For 6 crystals that contain bismuth I calculated the band gaps with SCAN, using GPAW 26.7.0, and the following table sets out the results. I should add that the structures themselves were relaxed earlier with LDA, not with the method used for these values. The mean atomic mass is taken from the formula, so it is not a calculated result like the rest of the table.

| crystal | band gap (eV) | mean atomic mass (u) |
|---|---|---|
| Sr4Bi3 (I-43d) | 0.000 | 140 |
| Li2SnBiAsS6 (P3) | 0.655 | 55 |
| Tl2SnBiAsS6 (P3) | 0.969 | 91 |
| LuAl2BiO6 (P4/mmm) | 2.842 | 53 |
| GaBiO3 (R3c) | 3.358 | 65 |
| LaAl2BiO6 (P4/mmm) | 3.426 | 50 |

I find the largest band gap for LaAl2BiO6, at 3.426 eV, and the smallest for Sr4Bi3, at 0.000 eV. Where the mean atomic mass is higher, the band gap is mostly smaller. I would point to Tl2SnBiAsS6 and Li2SnBiAsS6 as a case that goes against this. Although Tl2SnBiAsS6 has the higher mean atomic mass (91 u, compared with 55 u), its band gap (0.969 eV) is larger than that of Li2SnBiAsS6 (0.655 eV). Among the 3 crystals that contain oxygen, the band gap averages 3.209 eV. Among the others it averages 0.541 eV. I should add that calculations of this kind cannot show whether every crystal here can be made. Some exist only on paper.